Below are the electron affinity, band gap and ionisation energy of 10 films that contain gallium. All values come from r2SCAN+D3(BJ) calculations run in GPAW. Before these calculations, all structures were relaxed with PBEsol.

| crystal | crystal structure | film | electron affinity (eV) | band gap (eV) | ionisation energy (eV) |
|---|---|---|---|---|---|
| Al2GaAs3(100) | I-4m2 | 6.0 Å | 5.0 | 0.51 | 5.50 |
| AlGa2As3(11-20) | P3m1 | 8.0 Å | 4.1 | 1.33 | 5.39 |
| GaInAsN(11-20) | P3m1 | 5.4 Å | 4.6 | 0.35 | 4.92 |
| Al2GaAs2P(11-20) | P3m1 | 7.9 Å | 4.2 | 1.44 | 5.63 |
| GaAgTe2(110) | I-42d | 4.5 Å | 3.7 | 2.12 | 5.78 |
| Ga3As2P(10-10) | P6_3mc | 10.2 Å | 3.9 | 1.30 | 5.18 |
| GaIn2P3(100) | I-4m2 | 4.0 Å | 3.7 | 1.81 | 5.55 |
| Ga3InN4(010) | Cm | 6.5 Å | 4.2 | 1.64 | 5.86 |
| GaP(10-10) | wurtzite | 13.3 Å | 3.8 | 1.62 | 5.47 |
| GaSb(110) | zinc blende | 13.0 Å | 4.0 | 0.67 | 4.70 |

The band gap and the ionisation energy mostly move together here. A crystal with a larger band gap usually also has a higher ionisation energy. For AlGa2As3(11-20) against Al2GaAs3(100) it works the other way: the larger band gap belongs to AlGa2As3(11-20) (1.33 eV against 0.51 eV), but the ionisation energy of AlGa2As3(11-20) is lower (5.39 eV against 5.50 eV).